## Computed volume per atom and density of selected crystals that contain tellurium

CP2K calculations at the PBE+D3 level gave the volume per atom and density of 10 crystals that contain tellurium shown in the table. The column of mean atomic mass is derived from the formula of each crystal rather than calculated.

```
crystal        structure  volume per atom (Å³)  mean atomic mass (u)  density (g/cm³)
Ba3Zn3P2TeO14       P321                15.031                 44.42              4.9
Zn6TeSe3S2            C2                22.594                 68.41              5.0
Zn5Hg2TeS6           R3m                22.546                 74.86              5.5
TeSe3              Im-3m                24.764                 91.13              6.1
Sb4Te3S3              Cm                28.978                 96.60              5.5
Te3Se5             Pm-3m                26.090                 97.21              6.2
MgCdTe2            I-42d                34.308                 97.98              4.7
Cd3HgTe4           P-43m                35.285                131.03              6.2
BiSbTe2             P3m1                33.701                146.48              7.2
Bi2Te3              R-3m                34.889                160.15              7.6
```

With 35.285 Å³, Cd3HgTe4 has the largest volume per atom in the table, while Ba3Zn3P2TeO14 has the smallest, 15.031 Å³. Crystals with a larger volume per atom mostly also have a higher mean atomic mass. Zn6TeSe3S2 has a larger volume per atom than Zn5Hg2TeS6 (22.594 Å³ against 22.546 Å³), but its mean atomic mass is lower (68.41 u against 74.86 u).